Calculations with PBE+D3(BJ) in the unnamed plane-wave code supply the maximum gap near the Fermi level and maximum shift of a host atom of 10 point defects in crystals that contain selenium, and these values make up the table below.

| crystal | crystal structure | defect | max. gap near the Fermi level (eV) | max. shift of a host atom (Å) |
|---|---|---|---|---|
| Al6Se5S | Cm | Se interstitial, cell of 37 atoms | 1.28 | 3.008 |
| GaSe | R3m | Se interstitial, +2% biaxial strain in the (0001) plane, cell of 65 atoms | 0.25 | 1.054 |
| BiSb3Te3Se3 | Pm | Te vacancy (next to 1 Bi and 2 Sb), cell of 39 atoms | 0.31 | 0.672 |
| Ga9In3Te2SeS9 | P31m | In interstitial, cell of 25 atoms | 0.62 | 0.442 |
| Hf3Se5S | Cm | Hf vacancy (next to 1 S and 5 Se), cell of 26 atoms | 0.53 | 0.210 |
| PtSnSe2S2 | Pm | Sn-on-Pt antisite, cell of 24 atoms | 0.28 | 0.180 |
| In3TeSeS | Cm | Te-on-S antisite (site 1 of 2), cell of 36 atoms | 0.42 | 0.136 |
| PtSnSeS3 | P3m1 | Se-on-S antisite (site 2 of 3), −0.8% biaxial strain in the (0001) plane, cell of 24 atoms | 0.54 | 0.070 |
| MoSe2 | P6_3/mmc | H interstitial, cell of 25 atoms | 0.53 | 0.053 |
| HfSeS | P3m1 | Se-on-S antisite, +1.5% biaxial strain in the (0001) plane, cell of 27 atoms | 0.59 | 0.026 |

No consistent connection between the maximum shift of a host atom and the maximum gap near the Fermi level can be discerned in these data.